Each of the 12 films with (100) faces in the table has been treated with PBE+D3(BJ) in VASP 6.6.1, and the ionisation energy, electron affinity and minimum direct gap given there are the results of these calculations. The crystal structures had been relaxed beforehand with PBEsol.

| crystal | crystal structure | film | ionisation energy (eV) | electron affinity (eV) | minimum direct gap (eV) |
|---|---|---|---|---|---|
| GeO2(100) | rutile | 6.6 Å | 8.5 | 6.031 | 2.5 |
| ZnHg2Te2Se(100) | Imm2 | 8.8 Å | 5.0 | 4.282 | 0.7 |
| Ga3SbAs2(100) | I-4m2 | 10.3 Å | 4.6 | 4.066 | 0.6 |
| SiGeN2O(100) | P2_1 | 19.2 Å | 6.8 | 3.811 | 3.1 |
| MgZnGe3O8(100) | – | 10 Å, Zn at the surface | 6.8 | 3.640 | 3.1 |
| NaZnP(100) | P4/nmm | 6.0 Å | 3.8 | 3.359 | 0.5 |
| Bi2SO2(100) | I4/mmm | 7.6 Å | 4.9 | 3.196 | 1.8 |
| SiO2(100) | P4_32_12 | 5.0 Å | 8.6 | 2.775 | 5.8 |
| SrCdSbF(100) | P4/nmm | 8.9 Å | 3.0 | 2.503 | 0.6 |
| BaIF(100) | P4/nmm | 11.5 Å | 5.1 | 1.486 | 3.6 |
| BeO(100) | P4_2/mnm | 11.5 Å | 6.9 | 1.087 | 5.8 |
| KC(100) | Immm | 7.0 Å | 3.8 | 1.046 | 3.0 |

The table shows a general tendency for the ionisation energy to rise with the minimum direct gap, even if individual crystals depart from it. A comparison of BaIF(100) with GeO2(100) runs the other way. With 3.6 eV against 2.5 eV, the minimum direct gap of BaIF(100) is larger, while its ionisation energy, 5.1 eV against 8.5 eV, is lower. A further exception is provided by KC(100) and ZnHg2Te2Se(100). Although KC(100) has the larger minimum direct gap (3.0 eV against 0.7 eV), its ionisation energy is lower than that of ZnHg2Te2Se(100) (3.8 eV against 5.0 eV).